Band gap, formation energy, volume per atom and density of crystals that contain zinc, calculated values

Calculated band gap, formation energy, volume per atom and density of 14 crystals that contain zinc are collected in the table. All values were obtained with revPBE in GPAW.

| crystal | band gap (eV) | formation energy (eV/atom) | volume per atom (Å³) | density (g/cm³) |
|---|---|---|---|---|
| MgZnO2 (P3m1) | 1.749 | -1.90 | 12.576 | 4.02 |
| MgZnO2 (R3m) | 1.649 | -1.89 | 12.578 | 4.02 |
| MgZn2SeS2 (P3m1) | 1.632 | -0.94 | 22.848 | 3.61 |
| Zn2SiGeP4 (I-4) | 1.226 | -0.28 | 20.346 | 3.63 |
| ZnGeP2 (I-42d) | 1.110 | -0.23 | 20.973 | 3.96 |
| ZnO (rock salt) | 0.711 | -1.15 | 10.353 | 6.53 |
| Zn2TeSe (P3m1) | 0.518 | -0.56 | 27.200 | 5.15 |
| ZnSiN2 (R3m) | 0.508 | -0.28 | 10.995 | 4.59 |
| Hf2ZnSi (P4/mmm) | 0.000 | -0.28 | 18.233 | 10.26 |
| ZnCd3O4 (P-43m) | 0.000 | -0.99 | 15.982 | 6.06 |
| ZnGeN2 (R3m) | 0.000 | 0.14 | 12.223 | 5.64 |
| ZrZn2Al (P4/mmm) | 0.000 | -0.39 | 17.137 | 6.03 |
| ZrZnAgC2 (I-4m2) | 0.000 | 0.41 | 19.479 | 4.92 |
| Sc2ZnSi (P4/mmm) | 0.000 | -0.45 | 18.636 | 4.08 |

A higher density is, in most cases, accompanied by a smaller band gap. The trend does not hold for ZnO and Sc2ZnSi. Although the density of ZnO is higher (6.53 g/cm³ compared with 4.08 g/cm³), its band gap is larger, at 0.711 eV against 0.000 eV. Hf2ZnSi has the highest density in the table, and MgZn2SeS2 has the lowest density. The 3 crystals that contain magnesium have a mean density of 3.88 g/cm³, compared with 5.53 g/cm³ for the others. The density of MgZnO2 (R3m) (4.02 g/cm³) is close to that of Sc2ZnSi (4.08 g/cm³), whereas their band gap differs clearly, 1.649 eV compared with 0.000 eV.